Here are calculated elastic constant C12, elastic constant C11 and mean nearest-neighbour distance for 9 crystals of two elements. The calculations were done with PET-MAD-S 1.6 in UPET.

```
crystal,structure,C12 (GPa),C11 (GPa),mean nearest-neighbour distance (Å)
LaZn,CsCl type,37,54,3.2418
ThP,CsCl type,60,153,3.0846
LuAg,CsCl type,62,103,3.0498
ScCu,CsCl type,58,132,2.8085
PtSn2,fluorite,55,122,2.8055
Ge3Sn,P-4m2,27,97,2.5354
Si9Ge5,R3m,48,156,2.3775
TiC,rock salt,121,501,2.1723
Ge3N4,P6_3/m,160,294,1.8320
```

On the whole, mean nearest-neighbour distance falls as elastic constant C11 rises in this table, with some exceptions. One exception is ThP: its elastic constant C11 is higher than that of Ge3Sn (153 GPa against 97 GPa), yet its mean nearest-neighbour distance is larger (3.0846 Å against 2.5354 Å). Mean nearest-neighbour distance ranges from 1.8320 Å for Ge3N4 up to 3.2418 Å for LaZn.